We have now calculated the density of states near the Fermi level, Fermi velocity and formation energy for 7 crystals that contain tungsten, using AM05 in SIESTA, and the results are collected in the table.

<table>
<tr><th>crystal</th><th>DOS within 0.2 eV of the Fermi level (states/eV per atom)</th><th>mean Fermi velocity (×10⁵ m/s)</th><th>formation energy (eV/atom)</th></tr>
<tr><td>NiW2 (fluorite)</td><td>1.244</td><td>3.9</td><td>0.870</td></tr>
<tr><td>Al2W (antifluorite)</td><td>1.118</td><td>3.9</td><td>0.821</td></tr>
<tr><td>NiRuWMo (Pmm2)</td><td>0.941</td><td>3.5</td><td>0.036</td></tr>
<tr><td>WMo (CsCl type)</td><td>0.531</td><td>6.4</td><td>−0.015</td></tr>
<tr><td>VW3 (Cmmm)</td><td>0.479</td><td>6.1</td><td>−0.056</td></tr>
<tr><td>WSiGe (I4mm)</td><td>0.163</td><td>5.0</td><td>−0.222</td></tr>
<tr><td>WMoN2 (Pmm2)</td><td>0.504</td><td>5.7</td><td>−0.532</td></tr>
</table>

As a rough rule here, the higher the density of states near the Fermi level, the higher the formation energy. Compare WMoN2 with VW3. The density of states near the Fermi level is higher for WMoN2 (0.504 states/eV per atom against 0.479 states/eV per atom), but the formation energy of WMoN2 is lower (−0.532 eV/atom against −0.056 eV/atom).

Averaged over the 3 crystals that contain molybdenum, the formation energy is −0.170 eV/atom. The other crystals average 0.353 eV/atom. NiW2 comes out on top for formation energy with 0.870 eV/atom, while WMoN2 sits at the bottom with −0.532 eV/atom.